Computed elastic constant C33 and longitudinal speed of sound of crystals that contain selenium

Using VASP 6.6.1 and PBEsol, we determined the elastic constant C33 and longitudinal speed of sound of 10 crystals that contain selenium. The table summarizes these results.

```json
[
  {"crystal": "BeCd2Se3", "structure": "I-4m2", "C33 (GPa)": 87.7, "longitudinal speed of sound (km/s)": 4.0},
  {"crystal": "BeCd2Te2Se", "structure": "P3m1", "C33 (GPa)": 97.9, "longitudinal speed of sound (km/s)": 3.3},
  {"crystal": "Ga2CuPSe2", "structure": "I-4m2", "C33 (GPa)": 107.9, "longitudinal speed of sound (km/s)": 4.9},
  {"crystal": "SiSe2", "structure": "P4_12_12", "C33 (GPa)": 27.8, "longitudinal speed of sound (km/s)": 3.3},
  {"crystal": "AlHgSbSe", "structure": "R3m", "C33 (GPa)": 95.7, "longitudinal speed of sound (km/s)": 3.6},
  {"crystal": "Cd3Te2Se", "structure": "P-3m1", "C33 (GPa)": 88.0, "longitudinal speed of sound (km/s)": 3.6},
  {"crystal": "Cd4Te3Se", "structure": "P4/mmm", "C33 (GPa)": 100.2, "longitudinal speed of sound (km/s)": 3.5},
  {"crystal": "MgHg4Se5", "structure": "I-4m2", "C33 (GPa)": 58.2, "longitudinal speed of sound (km/s)": 3.1},
  {"crystal": "BeSe", "structure": "wurtzite", "C33 (GPa)": 180.3, "longitudinal speed of sound (km/s)": 5.9},
  {"crystal": "Be3CdSeS3", "structure": "P3m1", "C33 (GPa)": 190.5, "longitudinal speed of sound (km/s)": 5.9}
]
```

In general, a higher elastic constant C33 went together with a higher longitudinal speed of sound, although not in every case. The tendency did not hold for BeCd2Te2Se compared with BeCd2Se3: with a higher elastic constant C33 (97.9 GPa against 87.7 GPa), BeCd2Te2Se had a lower longitudinal speed of sound, 3.3 km/s against 4.0 km/s.